This table gathers density, mean nearest-neighbour distance and formation energy for 12 crystals of space group Fm-3m. All of them came from r2SCAN calculations run in VASP 6.6.1. The calculations left open whether all of these crystals could be made. A few existed only as predictions on paper.

| crystal | density (g/cm³) | mean nearest-neighbour distance (Å) | formation energy (eV/atom) |
|---|---|---|---|
| Na3Sb | 3.1 | 3.2299 | -0.55 |
| BaSrIn6 | 6.4 | 3.4732 | -0.36 |
| Rb2WCl6 | 3.8 | 2.6290 | -1.56 |
| Ca2GaOsO6 | 6.2 | 2.0927 | -2.21 |
| Na2LiScCl6 | 2.1 | 2.6713 | -2.12 |
| Ba2MgWS6 | 4.8 | 2.6012 | -1.47 |
| Sr2ZrSnO6 | 5.8 | 2.2154 | -3.06 |
| Li6VBr8 | 3.7 | 2.6903 | -1.76 |
| Na3YCl6 | 2.1 | 2.8273 | -2.15 |
| Mg3WS6 | 3.5 | 2.5507 | -0.42 |
| KBaTa2O6 | 7.9 | 2.1911 | -3.10 |
| InF3 | 7.3 | 2.3329 | -2.30 |

No crystal in the table exceeded the mean nearest-neighbour distance of BaSrIn6, which came to 3.4732 Å, and none fell below the 2.0927 Å of Ca2GaOsO6. Where the formation energy was higher, the mean nearest-neighbour distance was usually larger too. The tendency did not hold for Mg3WS6 and Na3YCl6. Although Mg3WS6 had the higher formation energy, -0.42 eV/atom against -2.15 eV/atom, its mean nearest-neighbour distance was smaller (2.5507 Å against 2.8273 Å).